Calculations with PBEsol in the unnamed plane-wave code give the maximum gap near the Fermi level, distance to the site's neighbours and change in volume per atom of the 7 point defects in crystals that contain aluminium shown in the table.

```
crystal     crystal structure                                           defect  max. gap near the Fermi level (eV)  mean distance to neighbours (Å)  change in volume (%)
Ga3AlAs4                P-4m2  8.33% Sn, +1% biaxial strain in the (001) plane                               0.468                           2.6313                   1.5
Al2Ga3As5                 R3m                       Se-doped, cell of 40 atoms                               0.534                           2.5615                   0.8
AlGa2In3P6                 C2                       Hg-doped, cell of 36 atoms                               1.044                           2.5092                  −0.3
Al3InAs3P                  Pm                       Zn-doped, cell of 32 atoms                               1.127                           2.4212                  −0.4
Al2Ga2GeO8               C2/m                        F-doped, cell of 26 atoms                               2.501                           2.1284                   2.7
Al2O3                    C2/m                        P-doped, cell of 60 atoms                               2.566                           2.3285                   2.2
AlN                  wurtzite                       In-doped, cell of 48 atoms                               3.704                           2.1028                   1.7
```

In general, the larger the maximum gap near the Fermi level, the smaller the distance to the site's neighbours, although the trend is not strict. The trend does not hold for every pair. P-doped Al2O3 has the larger maximum gap near the Fermi level (2.566 eV against 2.501 eV), yet its distance to the site's neighbours is larger than that of F-doped Al2Ga2GeO8 (2.3285 Å against 2.1284 Å). The mean distance to the site's neighbours is 2.5380 Å over the 3 crystals that contain arsenic and 2.2672 Å over the rest. Reading down the distance to the site's neighbours column, the largest value is that of Ga3AlAs4 with 8.33% Sn, 2.6313 Å, and the smallest value is that of In-doped AlN, 2.1028 Å.